## Comparison of minimum optical phonon frequency, formation energy, maximum zone-centre phonon frequency without LO shift and volume per atom across crystals that contain germanium

Calculations with LDA in GPAW gave the minimum optical phonon frequency, formation energy, maximum zone-centre phonon frequency without LO shift and volume per atom of the 11 crystals that contain germanium shown below.

| crystal | structure | min. optical phonon at Γ (cm⁻¹) | formation energy (eV/atom) | max. phonon at Γ, no LO shift (cm⁻¹) | volume per atom (Å³) |
|---|---|---|---|---|---|
| Si2GeSn | P-4m2 | 72.4 | 0.1099 | 381.15 | 23.515 |
| TaSi3Ge4 | P-43m | 56.0 | 0.4287 | 363.43 | 22.041 |
| TiSi3Ge4 | P-43m | 67.6 | 0.2504 | 371.33 | 21.826 |
| TaGe | P6_3/mmc | 37.9 | 0.3762 | 309.98 | 20.959 |
| SiGe | R-3m | 74.1 | 0.0153 | 474.22 | 20.950 |
| Si5Ge | P3m1 | 82.4 | 0.0088 | 502.63 | 20.135 |
| Si2Ge2SnC | P3m1 | 64.0 | 0.2816 | 740.92 | 17.479 |
| GeC | P6_3/mmc | 27.0 | 0.9242 | 892.29 | 15.629 |
| WSiGe | Cmcm | 127.8 | -0.2102 | 389.20 | 13.886 |
| Co2NiGe2 | P3m1 | 98.7 | -0.2535 | 362.49 | 12.167 |
| Co4Si3Ge | R3 | 186.4 | -0.6348 | 434.01 | 10.690 |

The highest formation energy in the table belongs to GeC (0.9242 eV/atom), the lowest to Co4Si3Ge (-0.6348 eV/atom). The formation energy and the minimum optical phonon frequency broadly move in opposite directions across the table. Compare TaSi3Ge4 and TaGe. The formation energy is higher for TaSi3Ge4 (0.4287 eV/atom) than for TaGe (0.3762 eV/atom), while the minimum optical phonon frequency is higher for TaSi3Ge4 (56.0 cm⁻¹) than for TaGe (37.9 cm⁻¹).